The table below lists the effective hole mass, estimated Vickers hardness and longitudinal speed of sound of 6 crystals that contain indium. All values were calculated with PBE using VASP.

```
crystal	hole mass (mₑ)	estimated Vickers hardness (GPa)	longitudinal speed of sound (km/s)
Al2GaInN4 (Pm)	0.56	13.97	7.59
AlGaIn2N4 (Pm)	0.26	10.89	6.42
InBSbP (R3m)	0.13	6.69	4.98
AlGaIn2P4 (Pmm2)	0.20	5.84	5.50
Al3InAs4 (P-43m)	0.19	5.35	5.15
Al4InSb5 (Imm2)	0.14	4.04	4.32
```

Of all the crystals listed, Al2GaInN4 has the largest effective hole mass, at 0.56 mₑ. The smallest effective hole mass belongs to InBSbP, at 0.13 mₑ. There is a tendency in the table for the effective hole mass to be larger where the longitudinal speed of sound is higher. We should not read too much into this tendency. For InBSbP the longitudinal speed of sound is 4.98 km/s and for Al4InSb5 it is 4.32 km/s, so InBSbP has the higher longitudinal speed of sound. Its effective hole mass, however, is smaller, at 0.13 mₑ against 0.14 mₑ. On average, the effective hole mass is 0.34 mₑ for the 3 crystals that contain gallium and 0.15 mₑ for the rest.